Calculated band gaps of crystals of space group R-3c that contain oxygen

For 13 crystals of space group R-3c that contain oxygen, the band gaps were determined by calculation. The method was PW91 and the code was GPAW. The calculations employ structures relaxed in advance with PBEsol. Values of the mean atomic mass are derived from the formula rather than from the calculations.

| crystal | mean atomic mass (u) | band gap (eV) |
|---|---|---|
| LiZn3SbO6 | 38.26 | 1.64 |
| LiBiO3 | 52.78 | 0.74 |
| MgCO3 | 16.86 | 5.08 |
| CaCO3 | 20.02 | 5.12 |
| In2O3 | 55.53 | 1.20 |
| AlInO3 | 37.96 | 2.19 |
| AlGaO3 | 28.94 | 3.08 |
| LiAsO3 | 25.97 | 2.54 |
| ZnCO3 | 25.08 | 3.72 |
| CdCO3 | 34.48 | 2.86 |
| Zn3AgSbO6 | 47.43 | 0.53 |
| Ti2O3 | 28.75 | 0.00 |
| YAlO3 | 32.78 | 5.12 |

Comparing AlGaO3 with Ti2O3, the mean atomic mass is almost unchanged (28.94 u and 28.75 u), yet the band gap separates them clearly, with 3.08 eV and 0.00 eV. In broad terms, the band gap tends to be smaller where the mean atomic mass is higher.

LiZn3SbO6 and Ti2O3 run counter to this tendency. The mean atomic mass of LiZn3SbO6 (38.26 u) exceeds that of Ti2O3 (28.75 u), whereas the band gap of LiZn3SbO6 (1.64 eV) is larger than that of Ti2O3 (0.00 eV). Averaged over the 4 crystals that contain carbon, the band gap is 4.20 eV. For the other crystals the mean is 1.89 eV.